Formation energy, density and mean nearest-neighbour distance of crystals of space group Fd-3m

We calculated the formation energy, density and mean nearest-neighbour distance of 11 crystals of space group Fd-3m with LDA, using CP2K 2026.2. The table collects the results.

```
crystal  formation energy (eV/atom)  density (g/cm³)  mean nearest-neighbour distance (Å)
Zr2CO                         −2.05              7.3                                2.267
Sb2O3                         −1.32              6.0                                2.017
Bi2O3                         −1.17              9.1                                2.136
Ti2C                          −0.73              4.7                                2.071
Ge3N4                         −0.40              6.8                                1.903
Ti2B                          −0.25              4.3                                2.158
In3Te4                        −0.23              6.1                                2.869
Ga3Te4                        −0.16              6.1                                2.697
Ti2Si                         −0.11              4.2                                2.454
Ti2Ge                         −0.09              5.5                                2.499
AlCd                           0.22              6.0                                2.930
```

Crystals with a higher formation energy mostly have a larger mean nearest-neighbour distance too. Compare Ge3N4 and Zr2CO. The formation energy of Ge3N4 is higher, −0.40 eV/atom against −2.05 eV/atom, but its mean nearest-neighbour distance is smaller: 1.903 Å against 2.267 Å.